For 8 crystals that contain tantalum, we calculated the elastic constant C12 and mean nearest-neighbour distance with vdW-DF, using SIESTA. The results are collected in the table below.

| crystal | structure | C12 (GPa) | mean nearest-neighbour distance (Å) |
|---|---|---|---|
| LiTaO3 | R3c | 54.89 | 1.96 |
| Li2TaNbO6 | R-3 | 45.98 | 2.02 |
| HfTaC2 | P-4m2 | 119.78 | 2.13 |
| TaZnO3 | cubic perovskite | 100.93 | 2.17 |
| MgTaO3 | cubic perovskite | 98.05 | 2.18 |
| TaCdO3 | cubic perovskite | 107.21 | 2.19 |
| TaHgO3 | cubic perovskite | 117.19 | 2.20 |
| TaCo3 | Cu3Au type | 180.02 | 2.60 |

The values of the elastic constant C12 span a range between Li2TaNbO6, at 45.98 GPa, and TaCo3, at 180.02 GPa. The mean nearest-neighbour distance and the elastic constant C12 broadly rise together: a larger mean nearest-neighbour distance usually goes with a higher elastic constant C12. MgTaO3 runs against this trend. Its mean nearest-neighbour distance is larger than that of HfTaC2 (2.18 Å against 2.13 Å), yet its elastic constant C12 is lower (98.05 GPa against 119.78 GPa). In the series TaZnO3 100.93 GPa, TaCdO3 107.21 GPa, TaHgO3 117.19 GPa, only one element changes, moving down a group of the periodic table, and the elastic constant C12 rises at each step.